For each of 10 crystals of space group P6_3/mcm that contain tin, the lattice parameter c, formation energy and mean nearest-neighbour distance given in the table were obtained from PBEsol calculations carried out with GPAW.

```
crystal   c (Å)  formation energy (eV/atom)  mean nearest-neighbour distance (Å)
Ti5Sn3    5.369                       −0.43                                2.719
CuAu2Sn3  5.420                       −0.16                                2.690
Hf5CoSn3  5.700                       −0.47                                2.750
Zr5Sn3    5.724                       −0.65                                2.885
Hf5CuSn3  5.756                       −0.46                                2.788
Hf5GaSn3  5.763                       −0.56                                2.821
Zr5GaSn3  5.822                       −0.75                                2.838
Zr5AlSn3  5.829                       −0.68                                2.854
Sc5Sn3    6.002                       −0.76                                2.897
Y5Sn3     6.470                       −0.84                                3.081
```

Crystals with a larger mean nearest-neighbour distance tend to have a lower formation energy, although the trend is not without exceptions. Zr5Sn3 and Zr5GaSn3 go against this tendency. Zr5Sn3 has the larger mean nearest-neighbour distance of the two (2.885 Å against 2.838 Å). Yet its formation energy is higher: −0.65 eV/atom against −0.75 eV/atom. Among the crystals in the table, Y5Sn3 has the largest mean nearest-neighbour distance, at 3.081 Å, and CuAu2Sn3 has the smallest mean nearest-neighbour distance, at 2.690 Å.